Results for films that contain chlorine, minimum direct gap, surface energy and ionisation energy

For 11 films that contain chlorine, the minimum direct gap, surface energy and ionisation energy were computed with PBEsol in VASP 6.6.1. The table shows them.

| crystal | crystal structure | film | minimum direct gap (eV) | surface energy (J/m²) | ionisation energy (eV) |
|---|---|---|---|---|---|
| K2MgCl4(100) | I4/mmm | 12.3 Å | 4.73 | 0.195 | 6.2 |
| Na5BrCl4(11-20) | R-3m | 8.0 Å | 4.06 | 0.329 | 6.1 |
| CuCl(11-20) | wurtzite | 3.7 Å | 1.66 | 0.119 | 4.9 |
| Li2HCl(11-20) | R-3m | 5.0 Å | 3.27 | 0.420 | 5.0 |
| AgCl(001) | rock salt | 21.8 Å | 2.19 | 0.197 | 5.3 |
| Ba2PCl(11-20) | R-3m | 9.2 Å | 1.20 | 0.601 | 3.0 |
| LaCl3(0001) | P6_3/m | 4.3 Å | 4.84 | 0.182 | 8.3 |
| Ga2AsCl(100) | Pmn2_1 | 4.0 Å | 1.35 | 0.242 | 5.3 |
| K2PtCl6(110) | Fm-3m | 3.4 Å | 2.27 | 0.127 | 6.8 |
| KTlCl2(10-10) | P-3m1 | 11.2 Å | 3.60 | 0.152 | 6.1 |
| YH2Cl(11-20) | P6/mmm | 15.2 Å | 0.72 | 0.581 | 4.5 |

LaCl3(0001) has the highest ionisation energy in the table (8.3 eV). The lowest ionisation energy belongs to Ba2PCl(11-20) (3.0 eV). Crystals with a higher ionisation energy mostly have a larger minimum direct gap as well, though not without exceptions. An exception is K2PtCl6(110): its ionisation energy is higher than that of Na5BrCl4(11-20) (6.8 eV against 6.1 eV), yet its minimum direct gap is smaller (2.27 eV against 4.06 eV).